Density of states near the Fermi level and net spin moment per atom of crystals that contain palladium

This table covers 12 crystals that contain palladium. It shows the density of states near the Fermi level and net spin moment per atom of each. The values were computed with optB88-vdW, using SIESTA. All structures had been relaxed with PBEsol before this step.

```
crystal      structure  DOS within 0.2 eV of the Fermi level (states/eV per atom)  net moment per atom (μB)
CoNiPd            P3m1                                                      1.202                       0.9
CoNiPd2           Pmm2                                                      1.052                       0.8
CoPdGe          P4/nmm                                                      1.004                       0.1
CoPd              Pmmm                                                      0.942                       1.0
FeCoPd2           P2/m                                                      0.932                       1.3
Co3Pd3Si2Ge         Pm                                                      0.801                       0.2
MnFePd3Pt3        Amm2                                                      0.746                       1.1
Fe2CoPd           Cmcm                                                      0.720                       1.8
MnFeNi3Pd3        Amm2                                                      0.672                       1.2
Fe5Pd4Pt        P4/mmm                                                      0.647                       1.6
CoNiPd2O4         P2/m                                                      0.529                       0.1
Al4CoNiPd2        I4mm                                                      0.517                       0.1
```

The density of states near the Fermi level does not follow the net spin moment per atom in any clear way here. The highest density of states near the Fermi level belongs to CoNiPd, with 1.202 states/eV per atom. The lowest belongs to Al4CoNiPd2, with 0.517 states/eV per atom.

Not all of these crystals are known to be makeable. Calculations like these cannot decide that. Some exist only on paper.